# Distance to the site's neighbours and change in volume per atom in a set of point defects in crystals that contain boron

For 7 point defects in crystals that contain boron the calculated distance to the site's neighbours and change in volume per atom are given below. The calculations used PET-OMat-S and were run in UPET.

```
crystal,crystal structure,defect,mean distance to neighbours (Å),change in volume (%)
YNi4B,P6/mmm,25% C,1.98,-0.4
Mg3B2O6,Pnnm,25% Hg,2.10,11.2
Mg3FeB8,Cmmm,"Mn-doped, cell of 24 atoms",2.37,-2.6
AlBAs2,P-4m2,25% Si,2.41,5.8
TaB2,P6/mmm,"Ti-doped, cell of 24 atoms",2.41,-0.9
BaBBiS4,P-1,"In-doped, cell of 42 atoms",2.47,2.7
YCo4B,P6/mmm,"La-doped, cell of 36 atoms",3.16,1.0
```

In this table I see no clear relation between distance to the site's neighbours and change in volume per atom. Mn-doped Mg3FeB8 and AlBAs2 with 25% Si have nearly the same distance to the site's neighbours (2.37 Å and 2.41 Å), but their changes in volume per atom differ clearly, -2.6 % against 5.8 %. The change in volume per atom is largest for Mg3B2O6 with 25% Hg, with 11.2 %, and smallest for Mn-doped Mg3FeB8, with -2.6 %.